Calculated volume per atom, formation energy and density of states near the Fermi level for crystals that contain tin

Calculated with LDA in VASP 6.6.1, the volume per atom, formation energy and density of states near the Fermi level of 8 crystals that contain tin are listed here. Mean atomic mass needs no calculation and is derived from the formula.

| crystal | structure | mean atomic mass (u) | volume per atom (Å³) | formation energy (eV/atom) | DOS within 0.2 eV of the Fermi level (states/eV per atom) |
|---|---|---|---|---|---|
| Au2PdSn2Sb | P-4m2 | 143 | 22.237 | −0.057 | 0.40 |
| Fe3RuSn4 | R3 | 93 | 15.526 | 0.056 | 0.94 |
| Ga3Au2Ir2Sn3 | Pm | 134 | 19.000 | −0.210 | 0.28 |
| Ni2AuSn | F-43m | 108 | 14.197 | 0.003 | 0.56 |
| Cu3Au3Sn2 | Amm2 | 127 | 16.165 | −0.014 | 0.26 |
| MgGeSn2N4 | I-4 | 49 | 13.997 | −0.259 | 0.13 |
| Si4Ge2SnC3 | R3m | 41 | 14.989 | 0.346 | 0.13 |
| ZnCu2SnO4 | P-3m1 | 47 | 12.636 | −1.079 | 0.56 |

As a rule, though not in every case, the crystals with a higher mean atomic mass also have a larger volume per atom. MgGeSn2N4 and Si4Ge2SnC3 go against this tendency. The mean atomic mass of MgGeSn2N4 is 49 u and that of Si4Ge2SnC3 is 41 u, but the volume per atom of MgGeSn2N4, 13.997 Å³, is smaller than that of Si4Ge2SnC3, 14.989 Å³. For the 4 crystals that contain gold, the volume per atom averages 17.900 Å³. The remaining crystals average 14.287 Å³.